Energy above the bulk, mean nearest-neighbour distance and layer spacing computed for sheets that contain molybdenum

The table below lists the energy above the bulk, mean nearest-neighbour distance and layer spacing of 17 sheets that contain molybdenum, calculated with r2SCAN+D3(BJ) in VASP.

| crystal | form | energy above the bulk (J/m²) | mean nearest-neighbour distance (Å) | layer spacing (Å) |
|---|---|---|---|---|
| MoS2 | 4 layers | 0.5 | 2.401 | 6.168 |
| W3MoTeS7 | 2 layers | 0.5 | 2.425 | 6.444 |
| MoSeS | 5 layers | 0.5 | 2.446 | 6.350 |
| MoSe2 | 5 layers | 0.5 | 2.527 | 6.533 |
| ReMoSe4 | 2 layers | 0.5 | 2.504 | 6.529 |
| ReMo2Se3S3 | 2 layers | 0.5 | 2.426 | 6.302 |
| ReMoS4 | 2 layers | 0.5 | 2.376 | 6.161 |
| MoTeS | 3 layers | 0.7 | 2.519 | 6.608 |
| Mo3TeSe5 | 2 layers | 0.4 | 2.546 | 6.662 |
| Mo4Se5S3 | 2 layers | 0.4 | 2.452 | 6.442 |
| WMoSe4 | 3 layers | 0.5 | 2.527 | 6.533 |
| ReMoSeS3 | 2 layers | 0.5 | 2.403 | 6.253 |
| WMoTe2Se2 | 2 layers | 0.5 | 2.614 | 6.809 |
| Mo4Se7S | 2 layers | 0.4 | 2.484 | 6.489 |
| MoTe2 | 2 layers | 0.4 | 2.733 | 7.093 |
| WMoSeS3 | 2 layers | 0.5 | 2.419 | 6.319 |
| TiMoTe4 | 2 layers | 0.6 | 2.733 | 6.712 |

The largest layer spacing in the table belongs to MoTe2, with 7.093 Å. The smallest belongs to ReMoS4, with 6.161 Å. A larger layer spacing mostly goes with a larger mean nearest-neighbour distance in this table.

An exception: W3MoTeS7 has a larger layer spacing than MoSeS (6.444 Å and 6.350 Å), but the mean nearest-neighbour distance of W3MoTeS7, 2.425 Å, is smaller than that of MoSeS, 2.446 Å. The mean layer spacing is 6.721 Å over the 6 crystals that contain tellurium and 6.371 Å over the rest.